### Table of cohesive energies for crystals of three elements

Here we collect the cohesive energies of 6 crystals of three elements. The values come from calculations with RPA@HF, run in VASP 6.6.1. A separate relaxation with r2SCAN+rVV10 gave the crystal structures used here. The column for mean atomic mass does not come from the calculations. It is taken from the formula.

```
crystal,mean atomic mass (u),cohesive energy (eV/atom)
B3PN2 (Cmcm),15,5.50
MgBeC4 (Cmmm),14,5.08
Mg3BeC8 (Immm),15,4.95
AlSiS (R-3m),29,4.17
SrPbO2 (P4mm),82,4.09
AlSiTe (R-3m),61,3.56
```

In this table, the cohesive energy of B3PN2 is the highest, at 5.50 eV/atom. That of AlSiTe is the lowest, at 3.56 eV/atom. In most cases, a higher cohesive energy comes with a lower mean atomic mass. B3PN2 and MgBeC4 go against this trend. B3PN2 has the higher cohesive energy of the two, 5.50 eV/atom against 5.08 eV/atom. Yet its mean atomic mass is higher: 15 u against 14 u.